For this exercise we computed the formation energy, density and mean nearest-neighbour distance of 16 crystals that contain nitrogen with PBE, using the unnamed plane-wave code, and collected the results in the following table.

| crystal | structure | formation energy (eV/atom) | density (g/cm³) | mean nearest-neighbour distance (Å) |
|---|---|---|---|---|
| SnH5CI3N2 | Amm2 | -0.40 | 3.350 | 1.71 |
| ZnSnN2 | Pm | 0.16 | 6.257 | 2.05 |
| Ga4PN3 | P-43m | -0.24 | 5.285 | 2.06 |
| Al2Sb6PN7 | Cm | 0.23 | 5.507 | 2.07 |
| TiNb2N3 | C2/c | -1.22 | 7.328 | 2.15 |
| HfTi5N6 | P-31m | -1.44 | 6.711 | 2.17 |
| TaNb4N5 | C2/m | -0.95 | 9.518 | 2.17 |
| Hf3Ti2N5 | C2/m | -1.66 | 10.587 | 2.18 |
| Sc2Mn2N3Cl3 | P-6m2 | -0.83 | 3.572 | 2.20 |
| Sc4AlN5 | R-3m | -1.71 | 4.225 | 2.21 |
| TaNb2N3 | R32 | -1.14 | 10.342 | 2.23 |
| Sc7InN8 | C2/m | -1.60 | 4.814 | 2.24 |
| Sc2InN3 | C2/m | -1.11 | 5.689 | 2.25 |
| Zr2Pb2N3Cl3 | Pmm2 | -0.64 | 5.854 | 2.45 |
| Lu2Sc6CN | Fm-3m | -0.34 | 5.315 | 2.50 |
| Sr6SeCN2 | P4/mmm | -0.35 | 4.152 | 2.72 |

As for the mean nearest-neighbour distance, the two ends of the range are marked by Sr6SeCN2 with 2.72 Å and by SnH5CI3N2 with 1.71 Å. If you compare the mean nearest-neighbour distance with the formation energy, you will not find a consistent pattern in this table. With mean nearest-neighbour distances of 2.18 Å and 2.20 Å, Hf3Ti2N5 and Sc2Mn2N3Cl3 are practically alike in this respect, but their formation energies of -1.66 eV/atom and -0.83 eV/atom are clearly apart.